## Point defects in crystals that contain germanium: distance to the site's neighbours, maximum gap near the Fermi level and change in volume per atom

The distance to the site's neighbours, maximum gap near the Fermi level and change in volume per atom of 16 point defects in crystals that contain germanium follow. They were calculated with GPAW 26.7.0, using PBEsol.

\begin{tabular}{lrrrrr}
\hline
crystal & crystal structure & defect & mean distance to neighbours (Å) & max. gap near the Fermi level (eV) & change in volume (\%) \\
\hline
Ge6TeSe2S3 & P3m1 & 5.56\% Al & 2.649 & 0.25 & -0.230 \\
Si2Ge & P-3m1 & Sb-doped, cell of 24 atoms & 2.588 & 0.33 & 1.365 \\
Si5Ge & C2/m & Sb-doped, cell of 36 atoms & 2.582 & 0.21 & 1.384 \\
CsGeI2Br & Pmm2 & 12.5\% Se & 2.518 & 0.47 & -3.124 \\
SiGe & I-4m2 & 6.67\% As & 2.461 & 0.41 & -0.121 \\
AlCuGeSe4 & I-4 & Zn-doped, cell of 35 atoms & 2.441 & 0.94 & -0.535 \\
SiGe2 & F222 & 5\% As, −1\% biaxial strain in the (110) plane & 2.437 & 0.28 & 0.195 \\
Si3Ge & Cmcm & P-doped, cell of 32 atoms & 2.363 & 0.32 & -0.657 \\
Si9Ge & R3m & P-doped, cell of 40 atoms & 2.338 & 0.39 & -0.975 \\
Si3Ge3N8 & Pm & S-doped, cell of 28 atoms & 2.194 & 2.09 & 4.501 \\
GeC & P3m1 & 5\% Sb & 2.090 & 1.66 & 1.521 \\
Si7Ge & Cm & B-doped, cell of 32 atoms & 2.054 & 0.39 & -2.970 \\
GeO2 & P4\_2/mnm & 12.5\% F, −1.6\% biaxial strain in the (001) plane & 2.048 & 0.80 & 4.588 \\
HfGeO4 & Pmn2\_1 & V-doped, cell of 24 atoms & 1.948 & 1.09 & -3.012 \\
ZnGeO3 & R-3 & Si-doped, cell of 40 atoms & 1.817 & 2.49 & -1.057 \\
Ge3N4 & Fd-3m & Si-doped, cell of 28 atoms & 1.815 & 1.98 & -1.452 \\
\hline
\end{tabular}

The distance to the site's neighbours and the maximum gap near the Fermi level tend to move in opposite directions. A larger distance to the site's neighbours usually comes with a smaller maximum gap near the Fermi level. Compare Zn-doped AlCuGeSe4 and B-doped Si7Ge. The distance to the site's neighbours of Zn-doped AlCuGeSe4 is larger: 2.441 Å against 2.054 Å. But its maximum gap near the Fermi level is larger: 0.94 eV against 0.39 eV. Split the table. The 3 crystals that contain oxygen average 1.46 eV in maximum gap near the Fermi level. The others average 0.75 eV. The maximum gap near the Fermi level ranges from 0.21 eV for Sb-doped Si5Ge to 2.49 eV for Si-doped ZnGeO3.